We calculate the density, minimum direct gap and mean nearest-neighbour distance of 10 crystals of space group P1 that contain nitrogen. We use PBE and run the calculations in VASP 6.6.1. The table below shows the results. We list the mean atomic mass for comparison. It comes from the formula, not from the calculations. We cannot tell from these calculations whether all the crystals can be made. Some of them are so far only on paper.

| crystal | density (g/cm³) | minimum direct gap (eV) | mean atomic mass (u) | mean nearest-neighbour distance (Å) |
|---|---|---|---|---|
| Sc2AlIn3N6 | 5.2 | 1.7 | 45.45 | 2.0366 |
| Mg4Zr2SiSnN8 | 4.2 | 2.6 | 33.66 | 1.9826 |
| Mg4HfSi2SnN8 | 4.7 | 2.7 | 35.17 | 1.9157 |
| Zn4SiGeSn2N8 | 5.9 | 1.1 | 44.48 | 1.9120 |
| Mg4SiGe2SnN8 | 4.2 | 2.5 | 31.33 | 1.9043 |
| Mg4SiGe3N8 | 4.0 | 2.6 | 28.45 | 1.8903 |
| Mg4Si2GeSnN8 | 4.0 | 2.8 | 28.55 | 1.8786 |
| ZrZn4Si2GeN8 | 5.3 | 2.7 | 37.10 | 1.8672 |
| ZrHfSi2N4O2 | 4.7 | 2.9 | 41.39 | 1.7824 |
| Si5Ge7N16 | 4.4 | 3.1 | 31.18 | 1.7695 |

The 5 crystals that contain magnesium have a mean density of 4.2 g/cm³. The others have a mean of 5.1 g/cm³. As a rule, a higher mean atomic mass comes with a higher density. The rule is a tendency, not a law. An exception is Mg4Zr2SiSnN8 against Si5Ge7N16: Mg4Zr2SiSnN8 has the higher mean atomic mass of the two (33.66 u against 31.18 u), yet its density of 4.2 g/cm³ is lower than that of Si5Ge7N16 (4.4 g/cm³). Why is Mg4Zr2SiSnN8 less dense than Si5Ge7N16 when its atoms are heavier? The volume per atom of Mg4Zr2SiSnN8 is 13.400 Å³, while that of Si5Ge7N16 is 11.843 Å³. Since density is mass divided by volume per atom, this larger volume outweighs the larger mass.